Results for crystals of space group P-6m2 that contain selenium: shear modulus, elastic constant C12, elastic constant C33 and lattice parameter a

For 6 crystals of space group P-6m2 that contain selenium, I calculated the shear modulus, elastic constant C12, elastic constant C33 and lattice parameter a with LDA, using CP2K. The values are collected below.

```
crystal	shear modulus (GPa)	C12 (GPa)	C33 (GPa)	a (Å)
CdSiSe2	14.03	58.40	117.3	4.33
InSe	15.41	24.36	33.6	3.98
GaSe	18.94	29.15	29.5	3.73
Ga2SeS	20.66	31.19	34.7	3.64
MoTeSe	35.76	40.59	51.8	3.39
CrMoSe4	35.91	47.82	47.3	3.21
```

The shear modulus and the lattice parameter a rank the crystals in strictly opposite order. The largest lattice parameter a in the table belongs to CdSiSe2 (4.33 Å), and the smallest to CrMoSe4 (3.21 Å).